### Table of density, mean nearest-neighbour distance and formation energy for crystals that contain iron

The table below lists the density, mean nearest-neighbour distance and formation energy of 10 crystals that contain iron, calculated with SevenNet-l3i5 in SevenNet 0.13.0. Unlike the other columns, the mean atomic mass is derived from the formula rather than from the calculations.

```
crystal,structure,density (g/cm³),mean atomic mass (u),mean nearest-neighbour distance (Å),formation energy (eV/atom)
Fe3Pd3Pt2,P-4m2,12.9,109.6,2.6736,-0.0739
Fe3Re,P6_3/mmc,12.9,88.4,2.4929,-0.0781
Ta5NbFe7,R3m,12.6,106.8,2.5652,-0.2422
Fe2CoPt,Pmmm,12.2,91.4,2.4876,-0.1949
MnFeNi,I4mm,8.7,56.5,2.3916,-0.0705
FeCoMo4B4,P4/m,8.6,54.2,2.1252,-0.4167
Fe5CuPd2N2,I4/mmm,8.3,58.4,2.0887,-0.1431
Mn3Fe2RuAs3,Amm2,8.2,66.9,2.4234,-0.2545
FeCoB2,Pmc2_1,7.2,34.1,1.9613,-0.4115
KSrFe4As4,C2/m,5.7,65.0,2.5128,-0.4462
```

As a rule, though with some exceptions, the density is higher for crystals whose formation energy is higher. Compared with Fe3Re, MnFeNi has a higher formation energy (−0.0705 eV/atom versus −0.0781 eV/atom) but a lower density (8.7 g/cm³ versus 12.9 g/cm³), contrary to the general pattern. Fe5CuPd2N2 likewise departs from the trend. Its formation energy (−0.1431 eV/atom) is higher than that of Ta5NbFe7 (−0.2422 eV/atom), while its density, at 8.3 g/cm³, is lower than the 12.6 g/cm³ of Ta5NbFe7.